This table holds calculated values of the band gaps for 15 crystals that contain sulfur. The calculations were done in GPAW at the PBEsol+D3(BJ) level. We take the crystal structures as relaxed earlier with PBE. We should keep in mind that the mean atomic mass comes from the formula alone, not from the calculations.

```
crystal       structure  mean atomic mass (u)  band gap (eV)
Hg4Te3S           P-4m2                 152.2           0.00
CuSbS2             C2/m                  62.4           0.00
InSbS2O2           Cmmm                  55.4           0.00
Ba2CuS3             P-6                  72.4           0.00
AuSbS2             C2/m                  95.7           0.00
In2S3              R-3c                  65.2           0.15
Zn2Cd2TeS3         Pmm2                  72.4           0.29
ZnHgS2             P3m1                  82.5           0.31
Cu4SeS             Amm2                  60.9           0.36
Ga4Ag4TeSeS6         P1                  69.3           0.57
CdZnS2              R3m                  60.5           1.12
Rb2S3            Cmc2_1                  53.4           1.22
Mg3HgSe2S2           Cm                  61.9           1.40
MgZnSeS            P3m1                  50.2           1.74
ZnS            wurtzite                  48.7           1.93
```

Crystals with a larger band gap mostly have a lower mean atomic mass, although this is a tendency rather than a strict rule. An exception appears with Ga4Ag4TeSeS6 and InSbS2O2. The mean atomic mass of Ga4Ag4TeSeS6 is higher (69.3 u, against 55.4 u for InSbS2O2), even though Ga4Ag4TeSeS6 has the larger band gap (0.57 eV, against 0.00 eV).